The elastic constant C11 and lattice thermal conductivity at 300 K of crystals of three elements

We calculated the elastic constant C11 and lattice thermal conductivity at 300 K of 13 crystals of three elements. The method was PBEsol, and the program was VASP 6.6.1. The results fill the table below.

\begin{tabular}{lrrr}
\hline
crystal & structure & C11 (GPa) & lattice thermal conductivity at 300 K (W/(m K)) \\
\hline
BPS4 & I-4 & 78.55 & 16.34 \\
Mg2SnO4 & spinel & 202.63 & 25.39 \\
CdTiO3 & R-3 & 289.80 & 5.73 \\
Al4GaAs5 & I-4 & 115.47 & 40.15 \\
LaLuO3 & P3m1 & 225.20 & 4.15 \\
InAgO2 & R-3m & 169.93 & 18.95 \\
ZnCdO2 & P-4m2 & 170.26 & 16.49 \\
MgGeP2 & I-42d & 106.02 & 16.15 \\
ScAlP2 & P3m1 & 101.59 & 8.04 \\
Al4AsP3 & P3m1 & 146.00 & 41.82 \\
KMgBi & P4/nmm & 50.41 & 2.39 \\
KScO2 & R-3m & 230.76 & 9.16 \\
KLaTe2 & R-3m & 52.43 & 2.26 \\
\hline
\end{tabular}

CdTiO3 has the highest elastic constant C11 in the table, at 289.80 GPa. KMgBi has the lowest, at 50.41 GPa. In this set, the lattice thermal conductivity at 300 K does not track the elastic constant C11. The two seem unrelated. Split the table in two. The 6 crystals that contain oxygen average 214.76 GPa in elastic constant C11, the rest 92.92 GPa.